Each of the 8 point defects in crystals that contain tungsten below appears with its maximum gap near the Fermi level and distance to the site's neighbours, computed with PBEsol in VASP.

| crystal | crystal structure | defect | max. gap near the Fermi level (eV) | mean distance to neighbours (Å) |
|---|---|---|---|---|
| WSb2O6 | P-1 | Cl-doped, cell of 36 atoms | 0.777 | 2.3874 |
| Sr2NiWO6 | I4/m | Mo-doped, cell of 40 atoms | 0.625 | 1.9182 |
| Zn6WTeN8 | Pm | 6.25% C | 0.834 | 2.0246 |
| WO2 | – | 4.17% P, sheet | 1.256 | 2.4127 |
| W3MoO12 | P4 | 8.33% F | 0.387 | 2.0153 |
| K2WO4 | C2/m | Ta-doped, cell of 28 atoms | 4.264 | 1.8595 |
| BaSrNiWO6 | F-43m | Rb-doped, cell of 40 atoms | 0.577 | 2.8276 |
| HfWO5 | Pmc2_1 | 5% P | 1.061 | 2.4488 |

The maximum gap near the Fermi level ranges from 0.387 eV for W3MoO12 with 8.33% F to 4.264 eV for Ta-doped K2WO4. The maximum gap near the Fermi level and the distance to the site's neighbours show no clear relation in this table.